Birefringence, longitudinal speed of sound, transverse speed of sound and refractive index of crystals of four elements

The table covers 8 crystals of four elements. Each row gives the birefringence, longitudinal speed of sound, transverse speed of sound and refractive index as calculated with PBE in VASP.

```
crystal     structure  birefringence, extraordinary less ordinary index  longitudinal speed of sound (km/s)  transverse speed of sound (km/s)  long-wavelength refractive index
Sr4H4Br3Cl       I4mm                                              0.00                                3.73                              2.14                              1.94
LaGa2BiO6      P4/mmm                                             -0.06                                6.04                              3.37                              2.57
RbKIBr         P4/mmm                                              0.00                                2.50                              1.39                              1.62
BaHfAl2O6      P4/mmm                                             -0.17                                6.89                              4.04                              2.27
ScAlGaN3         P3m1                                             -0.04                                8.69                              5.02                              2.84
MgSc4ZnO8       F-43m                                              0.00                                7.98                              4.39                              2.06
Ba2HfTiO6       Fm-3m                                              0.00                                6.43                              3.77                              2.34
MgZnGe2O6          R3                                             -0.07                                6.97                              3.72                              2.01
```

Of all entries, ScAlGaN3 has the highest transverse speed of sound (5.02 km/s), while the transverse speed of sound of RbKIBr is lowest (1.39 km/s). There is a tendency for the longitudinal speed of sound to be higher where the transverse speed of sound is higher. The trend breaks for BaHfAl2O6 and MgZnGe2O6. Although BaHfAl2O6 has the higher transverse speed of sound of the two (4.04 km/s and 3.72 km/s), its longitudinal speed of sound is lower, at 6.89 km/s against 6.97 km/s. The calculations do not settle whether each of these crystals can be made. Some are paper structures only.